**Volume per atom, density and formation energy in crystals of space group P2/m**

Using VASP 6.6.1 and the r2SCAN method, we computed the volume per atom, density and formation energy for 10 crystals of space group P2/m, and the table gathers them in one place. Only the mean atomic mass does not come from the calculations, since it is determined by the formula.

| crystal | volume per atom (Å³) | mean atomic mass (u) | density (g/cm³) | formation energy (eV/atom) |
|---|---|---|---|---|
| TiNbC2 | 10.731 | 41.2 | 6.38 | -0.909 |
| Ca2Mg4Se3S3 | 20.808 | 42.5 | 3.39 | -1.799 |
| Ti3TaNb2C6 | 10.720 | 48.5 | 7.52 | -0.923 |
| NiIrRu2Si8 | 14.493 | 56.5 | 6.47 | -0.360 |
| LiGa2Cd | 17.730 | 64.7 | 6.06 | -0.108 |
| NbCuBr2F | 20.558 | 67.1 | 5.42 | -0.867 |
| HfTiO | 13.728 | 80.8 | 9.77 | -1.937 |
| Sn3TeSe2 | 28.962 | 106.9 | 6.13 | -0.340 |
| HfPtTe2Se2 | 26.989 | 131.1 | 8.07 | -0.716 |
| NiAu3Sn4 | 21.291 | 140.6 | 10.96 | -0.151 |

Crystals with a larger volume per atom tend to have a higher mean atomic mass as well. Compare Ca2Mg4Se3S3 and HfTiO: the volume per atom is larger for Ca2Mg4Se3S3 (20.808 Å³, against 13.728 Å³), while the mean atomic mass is lower (42.5 u, against 80.8 u). Of all the crystals in the table, Sn3TeSe2 has the largest volume per atom, at 28.962 Å³, and Ti3TaNb2C6 has the smallest, at 10.720 Å³.